Calculations with PBEsol in GPAW 26.7.0 were carried out for 15 crystals of space group I-4m2. The resulting density, formation energy, Poisson's ratio and mean nearest-neighbour distance are summarized in the table.

```
crystal,density (g/cm³),formation energy (eV/atom),Poisson's ratio,mean nearest-neighbour distance (Å)
B3SbAs2,5.635,0.1467,0.164,2.11
In3SbP2,5.210,-0.1356,0.297,2.60
AlB2AsP2,3.421,-0.1719,0.213,2.08
AlIn2As3,5.082,-0.2692,0.288,2.55
Al3SbAs2,3.918,-0.3024,0.272,2.51
Zn2HgTe2Se,6.592,-0.3733,0.325,2.59
Al2GaAs3,4.195,-0.3892,0.265,2.46
Al2InAsP2,3.708,-0.4033,0.281,2.42
Zn3Te2Se,5.674,-0.4701,0.299,2.54
Zn3Te2S,5.411,-0.4950,0.302,2.49
KLiHgTe2,5.550,-0.7400,0.336,3.03
KLiZnTe2,4.412,-0.8185,0.296,2.90
KLiCdTe2,4.577,-0.8243,0.328,3.01
ZrGeO4,5.082,-2.5302,0.361,1.93
ScTaO4,6.131,-3.2277,0.356,1.99
```

In most cases, the Poisson's ratio is lower where the formation energy is higher. One deviation is seen for In3SbP2 compared with Al2GaAs3: the formation energy is higher for In3SbP2 (-0.1356 eV/atom) than for Al2GaAs3 (-0.3892 eV/atom), whereas the Poisson's ratio of In3SbP2 (0.297) is higher than that of Al2GaAs3 (0.265).